For 12 crystals that contain niobium, the table gives the minimum direct gaps as calculated with G0W0@LDA in ABINIT. Before these calculations, the crystal structures had been relaxed with r2SCAN. The mean atomic mass follows from the formula alone and was not calculated.

| crystal | structure | minimum direct gap (eV) | mean atomic mass (u) |
|---|---|---|---|
| NbFeSb | half-Heusler | 0.81 | 90 |
| KNbSe3 | R3m | 1.31 | 74 |
| KNbS3 | R3m | 2.56 | 46 |
| AgNbO3 | cubic perovskite | 2.92 | 50 |
| YNbO4 | P-4m2 | 3.26 | 41 |
| ScNbO4 | P-4m2 | 3.36 | 34 |
| ScNbO4 | Cmmm | 3.62 | 34 |
| NaNbO3 | cubic perovskite | 3.65 | 33 |
| LiNbO3 | cubic perovskite | 3.73 | 30 |
| YNbO4 | Cmmm | 3.88 | 41 |
| KNbO3 | R3m | 4.74 | 36 |
| NaNbO3 | R3m | 5.02 | 33 |

- A higher mean atomic mass tends to go with a smaller minimum direct gap.
- YNbO4 (Cmmm) and ScNbO4 (P-4m2) are an exception. With 41 u against 34 u, YNbO4 (Cmmm) has the higher mean atomic mass, yet its minimum direct gap of 3.88 eV is larger than the 3.36 eV of ScNbO4 (P-4m2).
- At 5.02 eV, the minimum direct gap of NaNbO3 (R3m) is the largest in the table. At 0.81 eV, that of NbFeSb is the smallest.